### Worked example: density and lattice parameter a of crystals of space group Im-3

Below you will find 9 crystals of space group Im-3, together with their density and lattice parameter a. These numbers were calculated using the unnamed code and PBEsol. Unlike the other columns, the mean atomic mass is simply worked out from the formula of each crystal.

| crystal | density (g/cm³) | mean atomic mass (u) | a (Å) |
|---|---|---|---|
| LaRu4P12 | 5.9 | 54 | 8.03 |
| IrP3 | 7.4 | 71 | 8.01 |
| NaNi4Sb12 | 7.4 | 101 | 9.17 |
| NaCo4Sb12 | 7.7 | 101 | 9.04 |
| IrAs3 | 9.1 | 104 | 8.48 |
| NiSb3 | 7.4 | 106 | 9.11 |
| CoSb3 | 7.8 | 106 | 8.99 |
| RhSb3 | 7.9 | 117 | 9.25 |
| IrSb3 | 9.3 | 139 | 9.28 |

There is a tendency here: the higher the density, the higher the mean atomic mass. It does not hold for every pair. Not every pair follows this. The mean atomic mass of NaCo4Sb12 (101 u) is lower than that of NiSb3 (106 u), even though NaCo4Sb12 has a higher density, 7.7 g/cm³ against 7.4 g/cm³.

Although the atoms in NiSb3 are heavier than those in NaCo4Sb12, NiSb3 is less dense. This is because each atom has more room, 23.64 Å³ compared with 21.76 Å³, and density is mean atomic mass divided by volume per atom. The highest density in this table is that of IrSb3, 9.3 g/cm³, while the lowest is that of LaRu4P12, 5.9 g/cm³. The 3 crystals that contain iridium have a mean density of 8.6 g/cm³, while the rest have a mean of 7.4 g/cm³.